## Crystals of three elements and their degrees of spin polarisation near the Fermi level

For 8 crystals of three elements, the table gives degrees of spin polarisation near the Fermi level. The values come from r2SCAN calculations run in VASP. The structures used here had earlier been relaxed with PBEsol. Mean atomic masses come straight from the formulas, not from the calculations.

```
crystal,mean atomic mass (u),degree of spin polarisation (%)
NdAu2Si2 (I4/mmm),118.87,60.1
ErNiSb (half-Heusler),115.90,98.9
Co3Cu3Pt2 (P4mm),94.70,61.0
KVTe2 (R3m),86.31,93.9
Co3Ni3Ru2 (P4mm),69.38,31.5
Mn2CoNi (P2/m),56.88,7.7
VFeC (P3m1),39.60,26.3
FeCoB2 (Pmc2_1),34.10,47.5
```

As a rule, the entries with a higher degree of spin polarisation near the Fermi level are also those with a higher mean atomic mass. The trend does not hold for KVTe2 and NdAu2Si2. Although the degree of spin polarisation near the Fermi level of KVTe2 is higher (93.9 % versus 60.1 %), its mean atomic mass is lower (86.31 u versus 118.87 u).

Likewise, FeCoB2 has a higher degree of spin polarisation near the Fermi level than Mn2CoNi, 47.5 % compared with 7.7 %, while its mean atomic mass is lower, with 34.10 u for FeCoB2 and 56.88 u for Mn2CoNi. Averaged over the 4 crystals that contain cobalt, the degree of spin polarisation near the Fermi level is 36.9 %. The remaining crystals average 69.8 %.